Below are 12 crystals that contain oxygen. Their minimum direct gaps come from calculations with PBE0@PBE, run in GPAW. A different method, r2SCAN, was used to relax the structures first. One column needs no calculation at all. The mean atomic mass comes straight from the chemical formula.

| crystal | mean atomic mass (u) | minimum direct gap (eV) |
|---|---|---|
| CdSnO2 (P2_1/m) | 66 | 2.3 |
| LaTaSn2O6 (R-3) | 65 | 4.6 |
| BaCaW2O8 (I-4) | 56 | 6.9 |
| Al2SiO5 (Pnnm) | 20 | 7.6 |
| TaNO (P2_1/c) | 70 | 4.2 |
| Li5AlO4 (Pmmn) | 13 | 7.6 |
| GeSnO4 (P321) | 43 | 4.8 |
| HfSn3O8 (P2) | 55 | 4.9 |
| LuTaO4 (P2/c) | 70 | 7.1 |
| SrAl2B2O7 (R32) | 23 | 7.2 |
| LaLuAl2O6 (P-3m1) | 46 | 6.2 |
| SiO2 (P6_422) | 20 | 8.5 |

For most crystals here, the minimum direct gap and the mean atomic mass change in opposite directions. A larger minimum direct gap usually comes with a lower mean atomic mass. The tendency does not hold everywhere. Take LuTaO4 and GeSnO4. The minimum direct gap of LuTaO4 is 7.1 eV and that of GeSnO4 is 4.8 eV, so LuTaO4 has the larger minimum direct gap. Even so, the mean atomic mass of LuTaO4 is higher than that of GeSnO4, 70 u compared with 43 u. SiO2 has the largest minimum direct gap in the table, 8.5 eV. At the other end, CdSnO2 has the smallest minimum direct gap, 2.3 eV.